We calculated the density of states near the Fermi level and net spin moment per atom of 6 crystals of space group Cmmm that contain ruthenium with WC in FLEUR MaX-R8.1. The table collects the results. The structures had been relaxed with PBE before these calculations. Unlike the other columns, the mean atomic mass follows directly from the formula.

| crystal | DOS within 0.2 eV of the Fermi level (states/eV per atom) | net moment per atom (μB) | mean atomic mass (u) |
|---|---|---|---|
| MnRu | 1.407 | 1.5 | 78 |
| Co3Ru | 1.588 | 1.1 | 69 |
| Fe5Pt2Ru | 1.390 | 1.6 | 96 |
| NiRu | 1.843 | 0.0 | 80 |
| CoRu | 1.613 | 1.2 | 80 |
| RuOs | 1.458 | 0.5 | 146 |

The density of states near the Fermi level is highest for NiRu (1.843 states/eV per atom) and lowest for Fe5Pt2Ru (1.390 states/eV per atom). A higher density of states near the Fermi level mostly goes with a smaller net spin moment per atom. Against this tendency, CoRu has a higher density of states near the Fermi level than RuOs (1.613 states/eV per atom and 1.458 states/eV per atom) and still a larger net spin moment per atom (1.2 μB and 0.5 μB).